Table of maximum gap near the Fermi level and maximum atomic spin moment for point defects in crystals that contain hafnium

Below are maximum gap near the Fermi level and maximum atomic spin moment of 9 point defects in crystals that contain hafnium, all computed with LDA using VASP 6.6.1. These calculations use structures relaxed with PBE.

\begin{tabular}{lrrrr}
\hline
crystal & crystal structure & defect & max. gap near the Fermi level (eV) & max. spin moment of an atom (μB) \\
\hline
HfO2 & P2\_1/c & Cu-doped, cell of 24 atoms & 3.55 & 0.344 \\
ZrHfGe2O8 & I-4 & Ge vacancy (site 1 of 2), cell of 23 atoms & 3.29 & 0.564 \\
ZrHfO4 & P-4m2 & Hf vacancy, cell of 23 atoms & 3.15 & 0.542 \\
ZrHf3O8 & P1 & N-doped, cell of 24 atoms & 2.76 & 0.484 \\
HfTiSi2O8 & I-4m2 & N-doped, cell of 36 atoms & 1.48 & 0.492 \\
HfSeS & – & Se vacancy, sheet, cell of 35 atoms & 0.96 & 0.000 \\
HfSiC2 & R3m & Si vacancy, cell of 27 atoms & 0.91 & 0.000 \\
HfTiPb2O6 & P4mm & In-doped, cell of 30 atoms & 0.85 & 0.370 \\
HfSn3O8 & P2/m & 6.25\% N & 0.52 & 0.575 \\
\hline
\end{tabular}

The maximum atomic spin moment and the maximum gap near the Fermi level show no clear relation in this table. Of all entries, Cu-doped HfO2 has the largest maximum gap near the Fermi level, at 3.55 eV, and HfSn3O8 with 6.25% N the smallest, at 0.52 eV.